Calculated densities of states near the Fermi level of crystals that contain titanium

Calculations with revPBE in SIESTA 5.4.2 supply the densities of states near the Fermi level of 10 crystals that contain titanium, and these values make up the table below. All structures entered the calculations in the form obtained from an earlier relaxation with PBE. Unlike the other columns, the mean atomic mass is not calculated but obtained from the formula of each crystal.

| crystal | DOS within 0.2 eV of the Fermi level (states/eV per atom) | mean atomic mass (u) |
|---|---|---|
| TiTa2C3 (P-3m1) | 0.307 | 74.3 |
| Zr2TiVC4 (Pmmm) | 0.317 | 41.2 |
| TiPt2IrSi4 (Pm) | 0.353 | 92.8 |
| Ti3CN2 (Immm) | 0.365 | 30.6 |
| HfTi2CN2 (I4/mmm) | 0.378 | 52.4 |
| Zr2HfTi2N5 (I4/mmm) | 0.408 | 52.7 |
| HfTi3N4 (P4/mmm) | 0.421 | 47.3 |
| Ti2SiTe6 (C2/m) | 0.461 | 98.8 |
| TiTaMo6 (P4/mmm) | 0.581 | 100.6 |
| TiNbO4 (Cmmm) | 0.586 | 34.1 |

No clear tendency links the density of states near the Fermi level with the mean atomic mass in this set of crystals. The density of states near the Fermi level ranges from 0.307 states/eV per atom for TiTa2C3 to 0.586 states/eV per atom for TiNbO4.